The table lists 9 crystals that contain tantalum with their Fermi velocity and density of states near the Fermi level. I calculated all values with PBEsol+SOC in VASP. Structures had been relaxed with PBEsol prior to these runs.

```
crystal	mean Fermi velocity (×10⁵ m/s)	DOS within 0.2 eV of the Fermi level (states/eV per atom)
TiTaC2 (R-3m)	6.69	0.3
TaSiGe2 (R3m)	2.78	0.7
TaNbRu2 (P4/mmm)	3.90	0.9
TaNbN2 (P-6m2)	4.56	0.2
TiTaW2 (Cmm2)	3.57	1.1
TaGa3 (I4/mmm)	3.47	0.2
TaAgW2 (Cmm2)	4.64	0.6
TaRh3 (Cu3Au type)	5.30	0.5
TaNbP2 (P-6m2)	3.33	0.2
```

Sorting by density of states near the Fermi level does not bring the Fermi velocity into any recognisable order. Of all entries, TiTaC2 shows the highest Fermi velocity, 6.69 ×10⁵ m/s. At the other end is TaSiGe2, with 2.78 ×10⁵ m/s.